Density of states near the Fermi level and substitution energy in point defects in crystals that contain carbon, computed values

We ran PBE calculations in Quantum ESPRESSO for 14 point defects in crystals that contain carbon. The table shows the resulting density of states near the Fermi level and substitution energy.

```
crystal    crystal structure                                                                  defect  DOS within 0.4 eV of the Fermi level (states/eV per atom)  substitution energy (eV)
YCI                        –                                       Br-doped, sheet, cell of 24 atoms                                                       0.24                    -0.617
SiC                     Pmm2     Ga-doped, +2.4% biaxial strain in the (010) plane, cell of 32 atoms                                                       0.10                    -2.462
Zr8CN7                  C2/m                                               S-doped, cell of 32 atoms                                                       0.31                     1.946
Zr2CN                 P4/mmm                                               B-doped, cell of 32 atoms                                                       0.22                     2.602
HfMoC                   P3m1                                               O-doped, cell of 27 atoms                                                       0.53                    -2.206
LiB2C4                  Cmmm                                              Cl-doped, cell of 28 atoms                                                       0.07                     1.930
TaNb2CN2                P3m1                                              Sn-doped, cell of 24 atoms                                                       0.41                     4.924
ZrTa2WC4                Cmmm                                              Mo-doped, cell of 32 atoms                                                       0.32                    -0.139
Ta3CN2                 P-6m2                                              Nb-doped, cell of 24 atoms                                                       0.40                    -0.040
TiTa2C3                 C2/m  Ge-doped, −0.75% biaxial strain in the (11-20) plane, cell of 24 atoms                                                       0.31                     4.846
Ti3SiC2             P6_3/mmc                                              Ge-doped, cell of 48 atoms                                                       0.31                    -0.079
Ta2NbSiC2               I4mm                                              Ti-doped, cell of 30 atoms                                                       0.32                    -0.617
TaNb3C3                  R3m    Mo-doped, +1.5% biaxial strain in the (0001) plane, cell of 28 atoms                                                       0.38                     0.456
WSiC2                 P6_3mc                                               B-doped, cell of 32 atoms                                                       0.38                     0.478
```

Substitution energy and density of states near the Fermi level seem unrelated in this set of crystals. Neither follows the other in a clear way. S-doped Zr8CN7 and Cl-doped LiB2C4 have almost the same substitution energy, 1.946 eV and 1.930 eV. Their density of states near the Fermi level differs clearly: 0.31 states/eV per atom for S-doped Zr8CN7, 0.07 states/eV per atom for Cl-doped LiB2C4. O-doped HfMoC has the highest density of states near the Fermi level in the table, with 0.53 states/eV per atom. Cl-doped LiB2C4 has the lowest density of states near the Fermi level, with 0.07 states/eV per atom.

The defects are neutral. Their energies are for atoms exchanged with the pure elements.